**Calculated mean nearest-neighbour distance, effective electron mass, band gap and effective hole mass for crystals that contain selenium**

Calculations with r2SCAN, performed in the unnamed plane-wave code, provide the mean nearest-neighbour distance, effective electron mass, band gap and effective hole mass of the 12 crystals that contain selenium tabulated below.

```
crystal	mean nearest-neighbour distance (Å)	electron mass (mₑ)	band gap (eV)	hole mass (mₑ)
Zn5TeSeS3 (R3m)	2.382	0.2	0.75	0.32
GeSe2 (P6_222)	2.386	0.1	0.44	0.23
SiSn3Se7S (P1)	2.402	0.3	1.98	0.65
NaLiCu2Se2 (Immm)	2.408	0.4	1.22	1.05
Zn2TeSe (Cm)	2.504	0.1	1.57	0.25
MgCdSeS (Pmm2)	2.515	0.2	2.17	0.48
GaInAg2Se4 (P222_1)	2.527	0.1	0.61	0.21
Mg2Cd2HgSe5 (C2)	2.599	0.1	1.48	0.41
ZnCd4Te4Se (R3m)	2.726	0.1	0.88	0.23
ZnCd4Te4Se (I-4m2)	2.738	0.1	1.10	0.22
Pb4Se3S (P-6m2)	2.964	0.3	1.46	0.27
Pb4Te2SeS (P4/mmm)	3.165	0.2	0.32	0.11
```

Among the entries, MgCdSeS has the largest band gap, at 2.17 eV, and Pb4Te2SeS has the smallest band gap, at 0.32 eV. Crystals with a larger effective hole mass tend to have a larger band gap as well, although the relation is not strict. Against this tendency, NaLiCu2Se2 has a larger effective hole mass than Zn2TeSe (1.05 mₑ and 0.25 mₑ) but a smaller band gap (1.22 eV and 1.57 eV). Not all of these crystals need exist in practice. Calculations of this kind cannot show whether they can be made, and some exist only on paper.